# Crystals of four elements, with calculated effective electron mass, density and mean nearest-neighbour distance

Calculations with PBE+U in SIESTA 5.4.2 gave the effective electron mass, density and mean nearest-neighbour distance of 20 crystals of four elements, which are collected in the table.

```
crystal     structure  electron mass (mₑ)  density (g/cm³)  mean nearest-neighbour distance (Å)
HfTiPb2O6       Fm-3m                0.28              9.0                                 2.18
TiSnPb2O6        P4mm                0.51              8.0                                 2.08
Zr2SnPb3O9       Amm2                0.39              7.9                                 2.14
ZrTiPb2O6        Amm2                0.31              7.7                                 2.09
TaNbCu2O6          R3                0.73              7.2                                 1.98
CuPb2BrO2        R-3m                0.56              7.0                                 2.29
HfSi2SnO8        Immm                0.31              6.4                                 1.87
Ba2ZrTiO6      P4/mmm                0.63              5.9                                 2.22
Li2NbBiO6         R-3                0.97              5.7                                 2.00
BaSrZr2O6        Amm2                0.55              5.7                                 2.23
ScInCu2O4        C2/m                0.48              5.2                                 1.95
LaAl2Cu3O6       C2/m                0.54              5.2                                 1.94
La2YCu3O6        C2/m                0.76              5.1                                 1.99
VCdAsO6           P-1                2.18              5.0                                 1.84
Cs2CuSbF6      P4/mmm                0.45              4.6                                 2.38
SrCaTi2O6        Pmm2                0.67              4.4                                 2.10
ZrGe2S2O4          P1                1.00              3.7                                 1.91
RbKNiF6         F-43m                4.06              3.4                                 2.07
CsKMnF6         F-43m                4.34              3.4                                 2.13
Na4VInO6           Cm                0.87              3.1                                 2.01
```

As a tendency, the crystals whose effective electron mass is larger show a lower density. One departure from this concerns TaNbCu2O6 and Cs2CuSbF6. Although the effective electron mass of TaNbCu2O6 is larger, at 0.73 mₑ against 0.45 mₑ, its density is higher, at 7.2 g/cm³ against 4.6 g/cm³. The tendency is broken by TiSnPb2O6 and HfSi2SnO8 as well. The effective electron mass is larger for TiSnPb2O6 (0.51 mₑ) than for HfSi2SnO8 (0.31 mₑ), while the density of TiSnPb2O6 (8.0 g/cm³) is higher than the density of HfSi2SnO8 (6.4 g/cm³). The effective electron mass ranges from 0.28 mₑ for HfTiPb2O6 to 4.34 mₑ for CsKMnF6. The calculations do not establish that every one of these crystals can be produced. Some of them exist only on paper.